**Films with (110) faces compared by ionisation energy, electron affinity and minimum direct gap**

For 8 films with (110) faces, we calculated ionisation energy, electron affinity and minimum direct gap with optB88-vdW, using SIESTA. The results are given in the following table.

```
crystal        crystal structure                     film  ionisation energy (eV)  electron affinity (eV)  minimum direct gap (eV)
Cd3Te2S(110)                   –   14 Å, S at the surface                   5.310                    4.49                    0.822
SiC(110)             zinc blende          6.2 Å, H-capped                   5.399                    2.76                    2.644
CdTe(110)                      –  14 Å, Te at the surface                   5.206                    4.08                    1.128
LiCl(110)              rock salt                    7.2 Å                   6.778                    1.57                    5.208
CdSnP2(110)                I-42d                    8.3 Å                   5.349                    4.49                    0.965
ZrSnS4(110)                 Imma                   10.3 Å                   6.197                    5.28                    0.922
Si(110)                  diamond         15.4 Å, H-capped                   4.906                    3.89                    1.019
Cd3Te2Se(110)                  –  14 Å, Se at the surface                   5.375                    4.42                    0.956
```

For these crystals, knowing the minimum direct gap says little about the ionisation energy. Of all entries, Si(110) shows the lowest ionisation energy, 4.906 eV, and LiCl(110) the highest, 6.778 eV.